# Calculated basal-plane product of resistivity and mean free path, lattice parameter a and formation energy of crystals of space group P4mm that contain silver

Here we have 6 crystals of space group P4mm that contain silver. For each one the table gives the basal-plane product of resistivity and mean free path, lattice parameter a and formation energy. These are calculated values, from PBEsol runs in VASP.

| crystal | basal-plane product of resistivity and mean free path (×10⁻¹⁶ Ω m²) | a (Å) | formation energy (eV/atom) |
|---|---|---|---|
| NiCu2Ag | 8.29 | 2.69 | 0.11 |
| CuAgIrRu | 8.21 | 2.72 | 0.15 |
| TaAl3Ag2 | 10.67 | 2.81 | -0.03 |
| Al3NiAgIr | 15.99 | 2.92 | -0.57 |
| TiCoCuAg | 9.63 | 3.05 | -0.05 |
| Al3AgPtRh | 10.34 | 3.05 | -0.70 |

Which crystal has the largest basal-plane product of resistivity and mean free path? It is Al3NiAgIr, at 15.99 ×10⁻¹⁶ Ω m². The smallest belongs to CuAgIrRu, at 8.21 ×10⁻¹⁶ Ω m². Now compare basal-plane product of resistivity and mean free path and formation energy. Crystals with a larger basal-plane product of resistivity and mean free path mostly have a lower formation energy. This is a tendency, not a strict rule. Not every pair follows the trend. For TaAl3Ag2 the basal-plane product of resistivity and mean free path is 10.67 ×10⁻¹⁶ Ω m² and the formation energy is -0.03 eV/atom. For TiCoCuAg they are 9.63 ×10⁻¹⁶ Ω m² and -0.05 eV/atom. So TaAl3Ag2 has the larger basal-plane product of resistivity and mean free path, but its formation energy is higher. The mean basal-plane product of resistivity and mean free path is 8.71 ×10⁻¹⁶ Ω m² for the 3 crystals that contain copper. It is 12.33 ×10⁻¹⁶ Ω m² for the others in the table.